Computed band gaps of crystals that contain oxygen

Calculated here with rVV10 in VASP: band gaps of 10 crystals that contain oxygen, one row per crystal. No relaxation was part of these runs. The structures had already been relaxed with PBEsol. The mean atomic mass is not a calculated result but follows directly from the formula.

```
crystal    structure  mean atomic mass (u)  band gap (eV)
Cs2O            R-3m                 93.94          0.728
HfO2          Pca2_1                 70.16          4.376
HfWO5           Pmma                 63.19          0.266
Ru2BiAsO6         R3                 58.20          0.000
TiSnSeO2        Pmm2                 55.51          0.000
SrSnO3           R-3                 50.87          2.773
WGeO5           Pmma                 48.07          0.258
ZnCdC2O6         R-3                 29.78          3.219
VPO4            Cmmm                 24.32          0.000
SiO2              P1                 20.03          5.431
```

No clear relation between mean atomic mass and band gap shows up in this table. Whether every crystal listed here can actually be made is not settled by calculations like these, and some are known only on paper.